For 8 crystals of space group C2, we calculated Poisson's ratio, effective electron mass, band gap and transverse speed of sound with PBE as implemented in VASP, and the results are collected below.

```
crystal     Poisson's ratio  electron mass (mₑ)  band gap (eV)  transverse speed of sound (km/s)
Si3SnO8             -0.1087                 0.8           3.45                              2.90
Zr2GeO6             -0.0062                 0.7           4.48                              1.90
Si2SeS3              0.1973                 0.5           2.87                              2.58
Si2Se3S              0.2010                 0.6           2.46                              2.12
Al2B3As5             0.2054                 0.4           0.99                              4.02
ZnHg2Se3             0.2447                 0.5           0.99                              1.14
HfSnTe2Se2           0.2466                 0.6           0.44                              0.98
LiScBi2O7            0.3058                 0.5           0.78                              2.36
```

At one end of the Poisson's ratio range we find LiScBi2O7 with 0.3058, and at the other end Si3SnO8 with -0.1087. On the whole, a crystal with a larger band gap usually has a lower Poisson's ratio. The tendency does not hold for Zr2GeO6 compared with Si3SnO8. Although the band gap of Zr2GeO6 is larger, at 4.48 eV against 3.45 eV, its Poisson's ratio of -0.0062 is higher than the -0.1087 of Si3SnO8.